Formation energy and mean nearest-neighbour distance for a set of crystals of three elements

For 8 crystals of three elements, we calculated the formation energy and mean nearest-neighbour distance with PET-OMAD-S, using UPET. The results are collected in the table.

| crystal | structure | formation energy (eV/atom) | mean nearest-neighbour distance (Å) |
|---|---|---|---|
| SrAl2H2 | P-3m1 | -0.33 | 1.9121 |
| Nb3CN2 | P6_322 | -1.11 | 2.2000 |
| Ti3NbSi4 | Pmmm | -0.57 | 2.5856 |
| Mg6BiAs3 | Cm | -0.49 | 2.6728 |
| Zn3Pt3Ge2 | R3m | -0.24 | 2.4861 |
| Zr3Al4C6 | R-3m | -0.49 | 2.1217 |
| Sc3Si6N11 | P4bm | -1.36 | 1.7824 |
| PtIrGe2 | Pmc2_1 | -0.45 | 2.4694 |

No clear connection between the mean nearest-neighbour distance and the formation energy can be seen in this table. Of all crystals in the table, Mg6BiAs3 has the largest mean nearest-neighbour distance (2.6728 Å), and Sc3Si6N11 has the smallest mean nearest-neighbour distance (1.7824 Å).